The table below lists the maximum zone-centre phonon frequency without LO shift, minimum optical phonon frequency and mean nearest-neighbour distance of 10 crystals that contain selenium, all calculated with PET-OMat-S+D3(BJ) in UPET.

```
crystal	structure	max. phonon at Γ, no LO shift (cm⁻¹)	min. optical phonon at Γ (cm⁻¹)	mean nearest-neighbour distance (Å)
Cd5TeSe2S2	R3m	282.9	19.8	2.61
ZrSnSe2S2	P3m1	325.8	28.3	2.62
Ga2InSe3	Cm	285.6	37.5	2.52
BiSbTe2Se	C2/m	166.6	41.9	2.99
Zn2SeS	P3m1	331.9	43.4	2.36
In5CuSe4S4	Cmm2	335.5	38.4	2.47
Cd4Te3Se	P-43m	166.7	27.8	2.73
Hf5Se2S8	P-3m1	332.7	15.5	2.55
Ba3Se2S	P-6m2	238.2	31.0	3.25
In4TeSeS2	P3m1	258.6	13.5	2.65
```

Crystals with a larger mean nearest-neighbour distance tend to have a lower maximum zone-centre phonon frequency without LO shift. Not every pair follows the trend. Compare ZrSnSe2S2 and Cd5TeSe2S2: the mean nearest-neighbour distance is 2.62 Å for ZrSnSe2S2 and 2.61 Å for Cd5TeSe2S2, while the maximum zone-centre phonon frequency without LO shift is 325.8 cm⁻¹ and 282.9 cm⁻¹, so here the maximum zone-centre phonon frequency without LO shift is higher for the crystal whose mean nearest-neighbour distance is larger.